### Crystals of three elements: volume per atom, degree of spin polarisation near the Fermi level and Fermi velocity

The volume per atom, degree of spin polarisation near the Fermi level and Fermi velocity shown for these 16 crystals of three elements come from r2SCAN+rVV10 calculations run in the unnamed plane-wave code. Unlike the other columns, the mean atomic mass follows directly from the formula.

| crystal | structure | volume per atom (Å³) | degree of spin polarisation (%) | mean Fermi velocity (×10⁵ m/s) | mean atomic mass (u) |
|---|---|---|---|---|---|
| TiAl2Co | I4/mmm | 13.6 | 55 | 2.689 | 40.2 |
| ZnCuO2 | P-4m2 | 11.4 | 92 | 2.321 | 40.2 |
| NiAgO2 | R-3m | 11.2 | 100 | 2.591 | 49.6 |
| Al2CoAg | P4/mmm | 13.7 | 19 | 8.807 | 55.2 |
| Fe2CoNi | Imm2 | 11.2 | 63 | 3.154 | 57.3 |
| AlFe2Mo | Heusler | 12.2 | 91 | 1.915 | 58.7 |
| TaCrC2 | P4/mmm | 10.3 | 23 | 5.889 | 64.2 |
| MnNi2Sn | Heusler | 13.5 | 25 | 5.683 | 72.8 |
| TiAl2Ir | I4/mmm | 14.4 | 78 | 3.260 | 73.5 |
| Li2TmIn | Heusler | 20.2 | 88 | 0.861 | 74.4 |
| Fe2CoPt | Immm | 12.6 | 60 | 4.191 | 91.4 |
| MnRh2Sn | Heusler | 15.1 | 59 | 6.225 | 94.9 |
| MnAg2Sn | Heusler | 18.1 | 24 | 9.010 | 97.3 |
| LuMnRh2 | Heusler | 16.0 | 27 | 4.321 | 108.9 |
| TmInAg2 | Heusler | 20.6 | 84 | 1.481 | 124.9 |
| TmInAu2 | Heusler | 20.5 | 81 | 1.994 | 169.4 |

The degree of spin polarisation near the Fermi level ranges from 19 % for Al2CoAg to 100 % for NiAgO2. As a rule, the Fermi velocity is lower where the degree of spin polarisation near the Fermi level is higher, with some exceptions. One exception is NiAgO2. It has a higher degree of spin polarisation near the Fermi level than TmInAg2, 100 % against 84 %, but a higher Fermi velocity, 2.591 ×10⁵ m/s against 1.481 ×10⁵ m/s.